This table collects calculated density of states near the Fermi level and work function for 9 films with (100) faces, obtained with PBEsol+D3(BJ) as implemented in GPAW 26.7.0. With PBEsol, the crystal structures had been relaxed prior to the calculations reported here.

```
crystal        crystal structure                     film  DOS within 0.2 eV of the Fermi level (states/eV per atom)  work function (eV)
MgGaN(100)                P4/nmm                    6.3 Å                                                        0.2                3.67
BaAl4(100)                I4/mmm                    6.8 Å                                                        0.6                3.68
RbO2(100)                      –  10 Å, Rb at the surface                                                        2.0                3.77
LiLaBi2(100)              P4/nmm                    9.1 Å                                                        0.4                3.78
CuAu3Sn4(100)               C2/m                   16.1 Å                                                        0.4                4.25
InSb(100)                  I-4m2                    5.8 Å                                                        0.4                4.41
Si3GeC2(100)               I-4m2                    9.8 Å                                                        0.1                4.48
Cu3Sn(100)                  Pmmn                    8.5 Å                                                        0.3                4.66
InAgSe2(100)              P4/nmm                    5.9 Å                                                        0.6                4.79
```

In this set of crystals, the density of states near the Fermi level does not follow the work function in any clear way. RbO2(100) and LiLaBi2(100) have nearly the same work function (3.77 eV and 3.78 eV) but clearly different values of density of states near the Fermi level (2.0 states/eV per atom and 0.4 states/eV per atom). At 2.0 states/eV per atom, the density of states near the Fermi level of RbO2(100) is the highest in the table, while Si3GeC2(100) has the lowest, 0.1 states/eV per atom.